Calculated gap between filled and empty levels and maximum atomic spin moment of point defects in crystals that contain zinc

We calculate the gap between filled and empty levels and maximum atomic spin moment of 9 point defects in crystals that contain zinc with HSE03, using VASP, and collect the results in the table below. A relaxation with PBE provides the crystal structures for these calculations.

| crystal | crystal structure | defect | gap between filled and empty levels (eV) | max. spin moment of an atom (μB) |
|---|---|---|---|---|
| ZnS | wurtzite | H interstitial, −0.5% biaxial strain in the (0001) plane, cell of 37 atoms | 0.70 | 0.20 |
| ZnTe | wurtzite | In-doped, +0.8% biaxial strain in the (0001) plane, cell of 36 atoms | 0.00 | 0.20 |
| ZnGeCl6 | – | Zn vacancy, sheet, cell of 31 atoms | 0.24 | 0.22 |
| ZnCdSe2 | Pmc2_1 | Cd vacancy, cell of 31 atoms | 0.00 | 0.23 |
| Mg3ZnO4 | P4/mmm | P-doped, +1.6% biaxial strain in the (001) plane, cell of 32 atoms | 0.23 | 0.24 |
| Mg2ZnCd3Te6 | C222 | Bi-doped, cell of 24 atoms | 0.18 | 0.32 |
| CsLaZnTe3 | Cmcm | La vacancy, cell of 35 atoms | 0.00 | 0.36 |
| Li4ZnH3N3 | Imm2 | 8.33% C | 1.08 | 0.37 |
| Mg5ZnO6 | C2/m | N-doped, cell of 24 atoms | 0.00 | 0.50 |

The gap between filled and empty levels does not follow the maximum atomic spin moment in any clear way here.